### Data brief on crystals of space group Imm2: Young's modulus, minimum direct gap and effective hole mass

The table lists 10 crystals of space group Imm2 with their Young's modulus, minimum direct gap and effective hole mass. I calculated all values with PBEsol in VASP. A calculation like this cannot tell me whether all of these crystals can be made. Some of them are known only on paper.

| crystal | Young's modulus (GPa) | minimum direct gap (eV) | hole mass (mₑ) |
|---|---|---|---|
| Zn3TeSeS | 73.8 | 1.0 | 0.230 |
| Al2InSb3 | 66.4 | 0.8 | 0.131 |
| ZnCd2Te3 | 44.3 | 0.8 | 0.161 |
| AlGa2SbAs2 | 92.0 | 0.4 | 0.084 |
| Cd4HgTe5 | 38.0 | 0.3 | 0.081 |
| BaSc2TiO6 | 160.5 | 3.0 | 1.612 |
| Al2InP3 | 104.6 | 1.5 | 0.320 |
| Al2InP2N | 126.2 | 0.8 | 0.504 |
| B3P2N | 436.9 | 0.9 | 0.282 |
| AlGaInP3 | 106.9 | 1.4 | 0.233 |

I see a tendency for a larger effective hole mass to go with a higher Young's modulus. It is not without exceptions. I note an exception in ZnCd2Te3 and AlGa2SbAs2. The effective hole mass is 0.161 mₑ for ZnCd2Te3 and 0.084 mₑ for AlGa2SbAs2, and the Young's modulus is 44.3 GPa and 92.0 GPa, so the Young's modulus of ZnCd2Te3 is lower. Averaged over the 4 crystals that contain phosphorus, the Young's modulus is 193.7 GPa, against 79.2 GPa for the rest.